Table of mean nearest-neighbour distance and formation energy for crystals that contain tin

SevenNet calculations at the SevenNet-0+D3(BJ) level provide the mean nearest-neighbour distance and formation energy listed here for 10 crystals that contain tin. Unlike the other columns, the mean atomic mass comes directly from the formula.

| crystal | mean nearest-neighbour distance (Å) | formation energy (eV/atom) | mean atomic mass (u) |
|---|---|---|---|
| SiSnN2O (Cc) | 1.742 | -1.020 | 38.2 |
| Al4SnPbO8 (Pm) | 1.835 | -2.562 | 40.1 |
| SiGeSn2O8 (Imm2) | 1.872 | -1.939 | 38.8 |
| Mg2SiSnO6 (R3) | 1.889 | -2.498 | 29.1 |
| ZnSnN2 (P2_1/c) | 2.037 | -0.025 | 53.0 |
| HfSnO4 (P2_1/m) | 2.050 | -2.638 | 60.2 |
| MgSnN2 (P3m1) | 2.052 | -0.384 | 42.8 |
| SrSnO3 (I4/mcm) | 2.174 | -2.388 | 50.9 |
| ZrSnS4 (P2/m) | 2.574 | -1.081 | 56.4 |
| SnS2 (CdI2 type) | 2.580 | -0.538 | 60.9 |

There is no clear link between mean nearest-neighbour distance and formation energy among these crystals. Of the crystals in the table, 6 contain oxygen. Their mean formation energy is -2.174 eV/atom, while the remaining ones average -0.507 eV/atom. The mean nearest-neighbour distance of HfSnO4 is 2.050 Å, close to the 2.052 Å of MgSnN2, yet the formation energy is -2.638 eV/atom against -0.384 eV/atom.